**Net spin moment per atom and density of states near the Fermi level of films with (001) faces**

The net spin moment per atom and density of states near the Fermi level in this table were calculated for 6 films with (001) faces with PBEsol. The calculations were run in CP2K.

| crystal | crystal structure | film | net moment per atom (μB) | DOS within 0.2 eV of the Fermi level (states/eV per atom) |
|---|---|---|---|---|
| Ti2CrN3(001) | Immm | 8.8 Å | 0.4 | 0.4 |
| Co3Pd2(001) | C2/m | 4.1 Å | 1.3 | 1.3 |
| Ti2VO5(001) | – | 10 Å, V at the surface | 0.3 | 0.5 |
| LaMnSi2(001) | Cmcm | 8.0 Å | 0.6 | 0.6 |
| VO2(001) | rutile | 4.2 Å | 0.1 | 0.3 |
| Fe2Ni(001) | Cmcm | 3.4 Å | 2.2 | 1.1 |

Among these crystals, Co3Pd2(001) has the highest density of states near the Fermi level, at 1.3 states/eV per atom, and VO2(001) the lowest, at 0.3 states/eV per atom. Where the net spin moment per atom is larger, the density of states near the Fermi level is mostly higher as well. Ti2CrN3(001) goes against this trend. Its net spin moment per atom is larger than that of Ti2VO5(001), 0.4 μB against 0.3 μB. Yet its density of states near the Fermi level is lower, 0.4 states/eV per atom against 0.5 states/eV per atom.